Films that contain magnesium: mean nearest-neighbour distance and work function

This section collects mean nearest-neighbour distance and work function for 8 films that contain magnesium. The values are results of PBEsol calculations carried out with VASP 6.6.1.

| crystal | crystal structure | film | mean nearest-neighbour distance (Å) | work function (eV) |
|---|---|---|---|---|
| MgBC(11-20) | P-6m2 | 7.1 Å | 1.86 | 3.40 |
| Mg2ZnCdO4(11-20) | R-3m | 4.6 Å | 2.07 | 4.46 |
| MgRh(110) | CsCl type | 13.1 Å | 2.65 | 4.31 |
| Mg3Zn2Ag(001) | – | 14 Å, Ag at the surface | 2.72 | 4.24 |
| MgZrSb2(11-20) | R-3m | 6.0 Å | 2.87 | 4.48 |
| Mg2Hg(100) | Pnma | 12.2 Å | 2.88 | 3.64 |
| MgPb(001) | Pmma | 16.0 Å | 3.17 | 3.90 |
| SrMgIn(10-10) | – | 9 Å, Mg at the surface | 3.17 | 3.65 |

Among these crystals, MgZrSb2(11-20) has the largest work function (4.48 eV), while MgBC(11-20) has the smallest (3.40 eV). For these crystals, knowing the mean nearest-neighbour distance says little about the work function.